**Table of density, lattice parameter a and lattice parameter b for crystals of space group Pm that contain arsenic**

Here are density, lattice parameter a and lattice parameter b for 6 crystals of space group Pm that contain arsenic. The calculations used AM05 and were carried out in SIESTA 5.4.2. The mean atomic mass follows directly from the formula of each crystal.

```
crystal,density (g/cm³),a (Å),b (Å),mean atomic mass (u)
Al3GaSb2As2,4.28,7.2859,4.21,68
Al5Ga3Sb4As4,4.45,7.2870,4.21,71
Ga4SbAsP2,4.81,6.9619,4.02,67
Ga3InAs3P,5.02,7.0629,4.07,72
AlGa7Sb4As4,5.15,7.2754,4.20,81
In4Sb2AsP,5.36,7.7082,4.46,101
```

Where the lattice parameter a is larger, the lattice parameter b is usually larger too. The lattice parameter b ranges from 4.02 Å for Ga4SbAsP2 to 4.46 Å for In4Sb2AsP.